# Minimum direct gap and effective electron mass: results for crystals that contain germanium

Below are 12 crystals that contain germanium with their minimum direct gap and effective electron mass. We computed them with LDA, using GPAW. The relaxed structures come from rev-vdW-DF2.

```
crystal,structure,minimum direct gap (eV),electron mass (mₑ)
GeSnO2,Cmc2_1,2.1,0.5
ZnGeO2,P4mm,2.0,1.0
ZnGeO2,Cmc2_1,2.0,0.4
MgGeO2,Pnma,1.3,0.6
Sc2Ge2S5,P-3m1,0.9,0.4
ScGe2BiS5,P3m1,0.9,0.7
Ge4TeSeS2,Cm,0.8,0.2
Ge2SeS,Amm2,0.7,0.2
InGe2BiS5,P3m1,0.7,0.3
Ge4TeSe3,P4mm,0.5,0.2
Ge2SbAsS5,P3m1,0.5,0.4
GeBiSbTe4,P2_1/m,0.4,0.1
```

- ZnGeO2 (P4mm) has the largest effective electron mass, at 1.0 mₑ. GeBiSbTe4 has the smallest effective electron mass, at 0.1 mₑ.
- A larger minimum direct gap tends to go with a larger effective electron mass.
- Ge4TeSeS2 and Ge2SbAsS5 break the trend. With 0.8 eV, the minimum direct gap of Ge4TeSeS2 is larger than the 0.5 eV of Ge2SbAsS5. The effective electron mass of Ge4TeSeS2 is smaller, though: 0.2 mₑ against 0.4 mₑ.
- Crystals that contain tellurium (3 of them) average 0.2 mₑ in effective electron mass, the rest 0.5 mₑ.

These results say nothing about whether all the crystals can be made. Some exist only in calculations.